**Memo on volume per atom, formation energy, density and minimum direct gap of crystals of space group P4/nmm**

Below are the volume per atom, formation energy, density and minimum direct gap for 8 crystals of space group P4/nmm. All values come from PBEsol calculations that I ran in GPAW.

| crystal | volume per atom (Å³) | formation energy (eV/atom) | density (g/cm³) | minimum direct gap (eV) |
|---|---|---|---|---|
| NaMgSb | 26.866 | −0.5151 | 3.5 | 1.143 |
| CaLiSb | 24.375 | −0.9418 | 3.8 | 0.788 |
| BaMgAsF | 22.726 | −2.0633 | 4.7 | 1.476 |
| RbTlO | 30.819 | −0.8067 | 5.5 | 1.024 |
| SrBrF | 21.274 | −3.1736 | 4.9 | 5.049 |
| Pb2SeS | 26.950 | −0.5334 | 8.1 | 0.199 |
| NbAsO5 | 13.045 | −1.9478 | 4.5 | 3.335 |
| KMgBi | 32.880 | −0.5036 | 4.6 | 0.531 |

- In general, a higher formation energy goes with a larger volume per atom in this set, with some exceptions.
- One exception is NaMgSb: its formation energy is higher than that of RbTlO (−0.5151 eV/atom against −0.8067 eV/atom), yet its volume per atom is smaller (26.866 Å³ against 30.819 Å³).
- I find the highest formation energy for KMgBi, −0.5036 eV/atom, and the lowest formation energy for SrBrF, −3.1736 eV/atom.